**Computed maximum zone-centre phonon frequency without LO shift, minimum optical phonon frequency and Young's modulus of crystals of space group Pm that contain silicon**

For 17 crystals of space group Pm that contain silicon, the maximum zone-centre phonon frequency without LO shift, minimum optical phonon frequency and Young's modulus given below were calculated with PET-MAD-S 1.6 using UPET 0.3.1.

| crystal | max. phonon at Γ, no LO shift (cm⁻¹) | min. optical phonon at Γ (cm⁻¹) | Young's modulus (GPa) |
|---|---|---|---|
| Si2Ge3SnN8 | 1001.74 | 89.2 | 209 |
| WSiC2 | 902.74 | 56.1 | 241 |
| NbSiC2 | 814.65 | 85.9 | 245 |
| ZrV3Si4 | 486.08 | 168.5 | 257 |
| ZrTa3Si4 | 462.24 | 112.8 | 273 |
| Ti3TaSi4 | 460.17 | 136.4 | 249 |
| HfNb3Si4 | 453.90 | 134.8 | 273 |
| Si5Sn7 | 446.74 | 39.2 | 74 |
| HfTi3Si2Ge2 | 435.89 | 111.3 | 202 |
| Zr2Nb2Si3Ge | 426.88 | 125.7 | 226 |
| Zr5Hf3Si8 | 405.32 | 96.0 | 219 |
| TiPt3Si3Ge | 379.92 | 61.3 | 151 |
| TiVSiGe | 369.48 | 85.5 | 130 |
| LaZr3Si4 | 357.39 | 120.9 | 172 |
| Zr3NbSi2Ge2 | 348.71 | 114.1 | 203 |
| Pt4SiSn3 | 321.26 | 38.5 | 109 |
| Mg3In3Si2 | 288.71 | 30.9 | 35 |

The minimum optical phonon frequency ranges from 30.9 cm⁻¹ for Mg3In3Si2 to 168.5 cm⁻¹ for ZrV3Si4. On the whole, the Young's modulus increases with the minimum optical phonon frequency, though the trend admits exceptions. LaZr3Si4 has a higher minimum optical phonon frequency than WSiC2 (120.9 cm⁻¹ against 56.1 cm⁻¹), yet its Young's modulus is lower, at 172 GPa against 241 GPa. The mean minimum optical phonon frequency is 55.6 cm⁻¹ for the 3 crystals that contain tin and 102.9 cm⁻¹ for all other crystals in the table.